# Results: band gap, effective hole mass and formation energy for crystals that contain indium

The table below lists the band gap, effective hole mass and formation energy of 10 crystals that contain indium, which I calculated with PBE in ABINIT. Mean atomic mass is taken from the formula and is not an output of the runs.

| crystal | structure | band gap (eV) | hole mass (mₑ) | mean atomic mass (u) | formation energy (eV/atom) |
|---|---|---|---|---|---|
| Ga7InAs3P5 | Cm | 0.76 | 0.130 | 61.4 | −0.3659 |
| In2BrCl | P4/mmm | 1.13 | 0.272 | 86.2 | −0.7573 |
| Al7InAs3P5 | Cm | 1.48 | 0.301 | 42.7 | −0.5251 |
| InAlN2 | P-4m2 | 1.06 | 0.329 | 42.5 | −0.5723 |
| Sc2AlIn2N5 | Imm2 | 1.52 | 0.494 | 41.7 | −0.7804 |
| Y2Sc2AlInN6 | C2 | 1.09 | 0.507 | 41.1 | −1.2358 |
| AlGaIn2S6 | R3 | 0.68 | 0.671 | 51.9 | −0.6246 |
| AlGaIn2O6 | P-6m2 | 1.62 | 1.913 | 42.2 | −1.9335 |
| VInSi2O8 | I-4m2 | 1.07 | 2.292 | 29.2 | −2.0928 |
| Li2In2SiGe3O12 | P1 | 2.69 | 2.760 | 34.1 | −1.8584 |

The effective hole mass ranges from 0.130 mₑ for Ga7InAs3P5 to 2.760 mₑ for Li2In2SiGe3O12. As a rule in this table, a larger effective hole mass goes together with a lower formation energy. One pair that does not fit is InAlN2 (effective hole mass 0.329 mₑ, formation energy −0.5723 eV/atom) and In2BrCl (effective hole mass 0.272 mₑ, formation energy −0.7573 eV/atom). The effective hole mass of InAlN2 is larger, and still its formation energy is higher. Among the entries, 3 crystals contain oxygen. Their mean effective hole mass is 2.322 mₑ, while the others average 0.386 mₑ.